# Formation energy and mean nearest-neighbour distance of crystals that contain hafnium

The table lists formation energy and mean nearest-neighbour distance for 8 crystals that contain hafnium. All values were calculated with PBEsol in Quantum ESPRESSO.

| crystal | structure | formation energy (eV/atom) | mean nearest-neighbour distance (Å) |
|---|---|---|---|
| HfNbO4 | P-42_1m | -3.03 | 2.04 |
| HfTiCrN3 | P3m1 | -1.47 | 2.11 |
| Ba2HfTiO6 | P4/mmm | -3.34 | 2.17 |
| ZrHfZn2O6 | Fm-3m | -1.97 | 2.19 |
| Hf3TiC3N | R3m | -1.24 | 2.23 |
| Hf4As4C | I4/mmm | -0.29 | 2.49 |
| HfVMn | Imma | -0.26 | 2.61 |
| Hf2CoCu | P4/mmm | -0.25 | 2.73 |

Hf2CoCu has the highest formation energy in the table: -0.25 eV/atom. Ba2HfTiO6 has the lowest: -3.34 eV/atom. Sorting by mean nearest-neighbour distance roughly sorts by formation energy too. The crystals with a larger mean nearest-neighbour distance mostly show a higher formation energy. The trend fails for Ba2HfTiO6 and HfNbO4. By mean nearest-neighbour distance, Ba2HfTiO6 is ahead: 2.17 Å against 2.04 Å. By formation energy, the result is lower for Ba2HfTiO6: -3.34 eV/atom against -3.03 eV/atom. Split the table by whether the crystals contain oxygen. The 3 that do average -2.78 eV/atom in formation energy. The rest average -0.70 eV/atom.